This table holds calculated density, mean nearest-neighbour distance and lattice parameter c for 8 crystals of space group Pmn2_1 that contain antimony. The method is SevenNet-l3i5, and the program is SevenNet.

| crystal | density (g/cm³) | mean nearest-neighbour distance (Å) | c (Å) |
|---|---|---|---|
| FeSbAs | 7.910 | 2.444 | 6.23 |
| TaSbO4 | 7.012 | 1.997 | 4.79 |
| CoSbS | 6.838 | 2.348 | 5.83 |
| LaAlNiSb | 6.403 | 2.686 | 6.93 |
| Ga2SbP | 4.886 | 2.456 | 6.74 |
| InAlSb2 | 4.832 | 2.737 | 7.44 |
| GaAlSb2 | 4.723 | 2.679 | 6.21 |
| AlGa2SbAs2 | 4.716 | 2.524 | 5.92 |

Lattice parameter c ranges from 4.79 Å for TaSbO4 to 7.44 Å for InAlSb2. As mean nearest-neighbour distance rises, lattice parameter c mostly rises too. Compare GaAlSb2 with Ga2SbP. With 2.679 Å, GaAlSb2 has the larger mean nearest-neighbour distance (against 2.456 Å), yet its lattice parameter c of 6.21 Å is smaller than the 6.74 Å of Ga2SbP. The 4 crystals that contain aluminium have a mean lattice parameter c of 6.62 Å. The others average 5.90 Å.